# Films with (100) faces that contain silver: work function and density of states near the Fermi level

This data set lists the work function and density of states near the Fermi level of 8 films with (100) faces that contain silver. All values were calculated with PBE in CP2K 2026.2.

| crystal | crystal structure | film | work function (eV) | DOS within 0.2 eV of the Fermi level (states/eV per atom) |
|---|---|---|---|---|
| Y3CuAg(100) | – | 8 Å, Cu at the surface | 3.306 | 1.4 |
| Y3Ag2(100) | – | 8 Å, Ag at the surface | 3.420 | 1.3 |
| ScAg2(100) | I4/mmm | 7.1 Å | 3.619 | 0.8 |
| Zr2Al3Ag3(100) | – | 8 Å, Ag at the surface | 3.995 | 0.7 |
| LaAl3Ag(100) | I4mm | 6.6 Å | 3.687 | 0.5 |
| Al5Cu5Ag3Ir2(100) | – | 8 Å, Ir at the surface | 4.462 | 0.4 |
| Cd2Ag15Pd3(100) | – | 10 Å, Cd at the surface | 4.156 | 0.3 |
| Ag3Pd(100) | – | 10 Å, Pd at the surface | 4.537 | 0.3 |

Crystals with a larger work function generally have a lower density of states near the Fermi level, although the pattern is not without exceptions. Zr2Al3Ag3(100) and LaAl3Ag(100) go against this tendency. The work function of Zr2Al3Ag3(100) is larger (3.995 eV compared with 3.687 eV), but its density of states near the Fermi level, at 0.7 states/eV per atom, is higher than the 0.5 states/eV per atom of LaAl3Ag(100).